### Calculated density of states near the Fermi level and maximum atomic spin moment for films that contain cobalt

In this experiment 10 films that contain cobalt were calculated with r2SCAN+rVV10 in the unnamed code, and their density of states near the Fermi level and maximum atomic spin moment are set out below. Structural relaxation preceded these calculations and was done with PBE.

```
crystal,crystal structure,film,DOS within 0.2 eV of the Fermi level (states/eV per atom),max. spin moment of an atom (μB)
LuMnCoSi2(100),I-4m2,7.7 Å,0.53,3.43
Fe3CoNiPd(010),Amm2,7.4 Å,0.83,3.22
FeCoNi(11-20),P3m1,6.3 Å,0.86,3.18
Fe2CoNi(010),Cm,5.0 Å,0.80,3.16
Fe3Co2Ni(11-20),P-3m1,4.0 Å,0.58,3.15
GaCoAgO3(100),Pmn2_1,4.0 Å,0.26,2.42
Co2PdPt(110),Pmmm,8.7 Å,0.90,2.21
TaCo2(10-10),P6_3/mmc,12.4 Å,1.29,1.81
Al2CoRh(110),P4/mmm,4.2 Å,0.55,1.55
ScTaCo2(110),P4/mmm,8.7 Å,0.59,1.30
```

Whether the maximum atomic spin moment is high or low tells little about the density of states near the Fermi level of these crystals. For the 4 crystals that contain nickel, the mean maximum atomic spin moment comes to 3.18 μB. The remaining crystals average 2.12 μB.